Calculated values of density, density of states at the Fermi level and volume per atom are given below for 18 crystals that contain arsenic. All were obtained with PBE in the unnamed plane-wave code.

```
crystal     structure  density (g/cm³)  DOS at the Fermi level (states/eV per atom)  volume per atom (Å³)
CaInAs          P-62m             4.88                                         0.52                  26.1
Mn3Cu3AsP2      P-62m             6.85                                         0.64                  13.3
GaInAsN           R3m             5.78                                         0.12                  19.6
InBSbAs           R3m             6.13                                         0.37                  21.8
BaAg2As2       I4/mmm             6.97                                         0.43                  24.0
RbBaFe4As4       Cmmm             6.16                                         0.89                  20.1
AlNi2As        Pmn2_1             6.72                                         0.35                  13.5
InNi2As        Pmn2_1             8.26                                         0.37                  15.4
Mn3Ru3AsP2      P-62m             8.02                                         0.53                  13.9
BaCu2As2       I4/mmm             6.56                                         0.49                  21.0
ScAs        rock salt             4.83                                         0.13                  20.6
NbAsSe4          Cmmm             5.32                                         0.26                  25.2
BaPd2As2       I4/mmm             7.64                                         0.44                  21.7
RbKFe4As4        Cmmm             5.27                                         0.88                  20.4
In3AsP2          P4mm             5.82                                         0.37                  22.9
Mn3Ni3AsP2      P-62m             7.31                                         0.79                  12.1
Cu6PtAs         Fm-3m            10.31                                         0.38                  13.1
Mn3Co3AsP2      P-62m             7.44                                         0.49                  11.9
```

Values of the density of states at the Fermi level range from 0.12 states/eV per atom for GaInAsN to 0.89 states/eV per atom for RbBaFe4As4. The density of states at the Fermi level and the volume per atom do not appear to be related in any clear way here. For CaInAs (0.52 states/eV per atom) and Mn3Ru3AsP2 (0.53 states/eV per atom), the density of states at the Fermi level is nearly the same, whereas the volume per atom is 26.1 Å³ for the former and 13.9 Å³ for the latter.

It should be kept in mind that some of these crystals are known only from calculations. Whether all of them can be made is not shown here.